# Mean nearest-neighbour distance and density for a set of crystals that contain phosphorus

Calculations with PET-OMAD-S in UPET gave the mean nearest-neighbour distance and density of the 17 crystals that contain phosphorus in this table. The mean atomic mass is not a calculated result. It follows from the formula.

| crystal | structure | mean atomic mass (u) | mean nearest-neighbour distance (Å) | density (g/cm³) |
|---|---|---|---|---|
| HfPtSiP | P4/nmm | 108.2 | 2.619 | 11.5 |
| TaWMo2P4 | Pmm2 | 85.1 | 2.450 | 9.8 |
| Nb6AsP5 | Imm2 | 65.6 | 2.523 | 6.9 |
| In3Sb2P | I4/mmm | 103.2 | 2.801 | 6.8 |
| In2SbP | R-3m | 95.6 | 2.810 | 6.7 |
| La4P3Te | Pm-3m | 97.0 | 3.054 | 5.7 |
| In6Sb3As2P | P31m | 102.9 | 2.650 | 5.5 |
| In4Sb3P | Cm | 106.9 | 2.690 | 5.5 |
| In4AsP3 | R3m | 78.4 | 2.555 | 5.0 |
| B6Sb2PN3 | P31m | 31.8 | 1.748 | 5.0 |
| WPO5 | Pnma | 42.1 | 1.627 | 4.9 |
| Sn2PClO4 | Ama2 | 46.0 | 1.890 | 4.4 |
| Si2As3PO14 | P1 | 26.8 | 1.672 | 4.2 |
| B5As2P2N | R3m | 28.0 | 1.868 | 4.1 |
| Al5Sb4P | R3m | 65.3 | 2.569 | 4.0 |
| GaBP2 | P-4m2 | 35.6 | 2.099 | 3.8 |
| Mg2PBr | R3m | 39.9 | 2.493 | 2.5 |

Of these, HfPtSiP has the highest density (11.5 g/cm³) and Mg2PBr the lowest density (2.5 g/cm³). Crystals with a higher density mostly have a higher mean atomic mass. Compare TaWMo2P4 and In4Sb3P: TaWMo2P4 has the higher density (9.8 g/cm³, 5.5 g/cm³), but the lower mean atomic mass (85.1 u, 106.9 u). In4Sb3P has the heavier atoms yet is the less dense of the two. The reason is that they take up more room: the volume per atom is 32.077 Å³ for In4Sb3P against 14.460 Å³ for TaWMo2P4. With almost equal density, 6.9 g/cm³ for Nb6AsP5 and 6.8 g/cm³ for In3Sb2P, the two still differ clearly in mean atomic mass, 65.6 u against 103.2 u.